### Formation energy, lattice parameter b and volume per atom of crystals of space group P2_1/m that contain selenium

I used the unnamed code with rVV10 to calculate the formation energy, lattice parameter b and volume per atom of 7 crystals of space group P2_1/m that contain selenium, and the table lists the results.

```
crystal	formation energy (eV/atom)	b (Å)	volume per atom (Å³)
ThSe3	-1.339	4.28	29.76
GePbSe2	-0.391	4.20	27.89
GeSnSe2	-0.355	4.10	27.08
Sn3Se3S	-0.420	4.06	27.55
HfIn2Se3	-0.808	3.92	28.36
Ge2SeS	-0.345	3.83	23.63
ZrTiSe2S2	-1.370	3.65	22.88
```

Of the crystals in the table, ThSe3 has the largest lattice parameter b (4.28 Å) and ZrTiSe2S2 the smallest (3.65 Å). Crystals with a larger lattice parameter b mostly have a larger volume per atom as well. Compared with HfIn2Se3, GeSnSe2 has a larger lattice parameter b, 4.10 Å against 3.92 Å. Its volume per atom, however, is smaller: 27.08 Å³ for GeSnSe2 and 28.36 Å³ for HfIn2Se3. Crystals that contain sulfur, of which there are 3, average 3.85 Å in lattice parameter b, while the others average 4.12 Å.